**Calculated electron affinity and band gap of films with (11-20) faces**

For 12 films with (11-20) faces, the electron affinity and band gap were calculated with PBEsol. The calculations were run in Quantum ESPRESSO, and the results are collected in the table below.

| crystal | crystal structure | film | electron affinity (eV) | band gap (eV) |
|---|---|---|---|---|
| InN(11-20) | wurtzite | 5.3 Å | 4.9 | 0.408 |
| In2CS(11-20) | R3m | 5.7 Å | 4.4 | 0.423 |
| AlGa3As3P(11-20) | R3m | 9.9 Å | 4.4 | 0.707 |
| GaAgO2(11-20) | P3m1 | 7.8 Å | 5.2 | 0.835 |
| MgHgTeSe(11-20) | R3m | 11.1 Å | 4.4 | 0.977 |
| SnPbTeSe(11-20) | R3m | 4.4 Å | 3.6 | 1.067 |
| ZnHgSeS(11-20) | R3m | 4.1 Å | 4.0 | 1.710 |
| CdZnS2(11-20) | R3m | 9.9 Å | 4.1 | 1.855 |
| NaNbO3(11-20) | R3c | 5.5 Å | 2.5 | 3.349 |
| K5Br2Cl3(11-20) | R-3m | 4.5 Å | 1.5 | 4.369 |
| BaCaF4(11-20) | R-3m | 8.3 Å | 0.9 | 5.618 |
| BeO(11-20) | wurtzite | 10.8 Å | 1.3 | 6.069 |

The electron affinity ranges from 0.9 eV for BaCaF4(11-20) to 5.2 eV for GaAgO2(11-20). The table shows a tendency for the electron affinity to decrease as the band gap increases. The tendency does not hold for GaAgO2(11-20) and In2CS(11-20): GaAgO2(11-20) has the larger band gap, 0.835 eV against 0.423 eV, but a larger electron affinity, 5.2 eV against 4.4 eV.